I computed the mean nearest-neighbour distance and bulk modulus of 12 crystals of space group Pmc2_1 at the PET-MAD-S 1.6 level with UPET 0.3.1, and the table below summarizes the values.

| crystal | mean nearest-neighbour distance (Å) | bulk modulus (GPa) |
|---|---|---|
| Th2SiGe | 2.85 | 92.9 |
| ZrHfSi2 | 2.57 | 133.7 |
| ZrPdSi2 | 2.56 | 130.2 |
| ZrVSi2 | 2.49 | 151.1 |
| PtIrGe2 | 2.47 | 142.6 |
| PdPtSiGe | 2.47 | 148.5 |
| Pt2SiSn | 2.44 | 85.4 |
| GaAlP2 | 2.36 | 80.7 |
| In2PN | 2.27 | 91.6 |
| HfTiB2 | 2.12 | 161.8 |
| Ga2PN | 2.07 | 118.9 |
| Al2PN | 2.03 | 132.5 |

The mean nearest-neighbour distance and the bulk modulus do not appear to be related in any clear way here. Replacing one element by the elements below it in the same group raises the mean nearest-neighbour distance at every step, as the series Al2PN 2.03 Å, Ga2PN 2.07 Å, In2PN 2.27 Å shows.